## Computed mean nearest-neighbour distance and elastic constant C13 for crystals that contain zinc

Using SevenNet 0.13.0 with SevenNet-0+D3(BJ), we computed the mean nearest-neighbour distance and elastic constant C13 of 13 crystals that contain zinc, and the table reports the results.

```
crystal             mean nearest-neighbour distance (Å)  C13 (GPa)
ZnBeCdTe3 (P3m1)                                   2.56      34.54
Zn5Hg2Te6S (R3m)                                   2.61      36.15
Mg2Zn3Cd2Se7 (R3m)                                 2.50      38.77
SrZnNF (P4/nmm)                                    2.28      40.53
ZnSe (wurtzite)                                    2.45      41.58
MgZnCd2S4 (P3m1)                                   2.42      43.69
ZnAlAsSe (R3m)                                     2.43      44.28
LaZnSbO (P4/nmm)                                   2.56      46.88
LaZnPO (P4/nmm)                                    2.43      54.39
MgZnSi2O6 (R3)                                     1.81      63.18
ZnCdSiGeO6 (R3)                                    1.88      87.54
MgZnCd2O4 (P3m1)                                   2.04      88.57
Zn2SiSnO6 (R3)                                     1.89      89.29
```

- Among these crystals, Zn5Hg2Te6S has the largest mean nearest-neighbour distance, 2.61 Å, and MgZnSi2O6 the smallest, 1.81 Å.
- The mean nearest-neighbour distance and the elastic constant C13 broadly move in opposite directions: a larger mean nearest-neighbour distance usually goes with a lower elastic constant C13.
- An example that departs from the trend is LaZnSbO. Its mean nearest-neighbour distance of 2.56 Å lies above the 2.28 Å of SrZnNF, yet its elastic constant C13 is higher: 46.88 GPa against 40.53 GPa.